The table lists 8 crystals of three elements with their minimum optical phonon frequency and Poisson's ratio, calculated with PBEsol in VASP 6.6.1.

| crystal | min. optical phonon at Γ (cm⁻¹) | Poisson's ratio |
|---|---|---|
| Ni4Si3Ge (R3) | 106.3 | 0.3812 |
| Y5GaN6 (P-6m2) | 13.4 | 0.3553 |
| LiIn2Ir (Heusler) | 127.8 | 0.3361 |
| ZrGaAu (half-Heusler) | 166.1 | 0.3224 |
| Al3BSb4 (P-4m2) | 44.5 | 0.2735 |
| TaNbP2 (Imm2) | 163.5 | 0.2623 |
| Li2CuGe (F-43m) | 162.1 | 0.2172 |
| BaAlGe (I4_1md) | 74.3 | 0.2124 |

In this table, the Poisson's ratio and the minimum optical phonon frequency show no clear relation. Of all entries, Ni4Si3Ge has the highest Poisson's ratio (0.3812) and BaAlGe has the lowest (0.2124).